### Crystals of space group Imm2 that contain antimony and their formation energy, density and lattice parameter a

For this table we took 12 crystals of space group Imm2 that contain antimony and ran PBE+D3 calculations in CP2K 2026.2 to get their formation energy, density and lattice parameter a. The mean atomic mass column came from the formulas, not from the calculations.

```
crystal,formation energy (eV/atom),density (g/cm³),a (Å),mean atomic mass (u)
Al2Ga3Sb3P2,-0.27,4.4,4.184,69.0
Al3Ga2Sb4As,-0.21,4.6,4.316,78.2
Al3B2Sb4As,0.18,4.6,4.023,66.5
Al3In2Sb4As,-0.18,4.7,4.421,87.3
Al2Ga3Sb3As2,-0.25,4.8,4.256,77.8
AlIn2Sb3,-0.13,5.1,4.566,103.7
Al2Ga3Sb3N2,-0.13,5.3,3.856,65.6
GaIn2Sb2As,-0.16,5.4,4.459,103.0
GaIn2Sb3,-0.13,5.5,4.564,110.8
In3Sb2As,-0.16,5.5,4.576,110.5
In2BSb3,0.19,5.8,4.278,101.0
In2AuSb3,0.04,6.6,4.698,132.0
```

When we lined up lattice parameter a against mean atomic mass, the crystals with a larger lattice parameter a mostly had a higher mean atomic mass too, though not in every case. One exception was Al3Ga2Sb4As against In2BSb3. Al3Ga2Sb4As had the larger lattice parameter a (4.316 Å against 4.278 Å), yet its mean atomic mass was lower, 78.2 u against 101.0 u. The largest lattice parameter a in the table belonged to In2AuSb3 (4.698 Å), and the smallest lattice parameter a belonged to Al2Ga3Sb3N2 (3.856 Å). We grouped together the 7 crystals that contain indium. Their lattice parameter a averaged 4.509 Å, while the other crystals averaged 4.127 Å.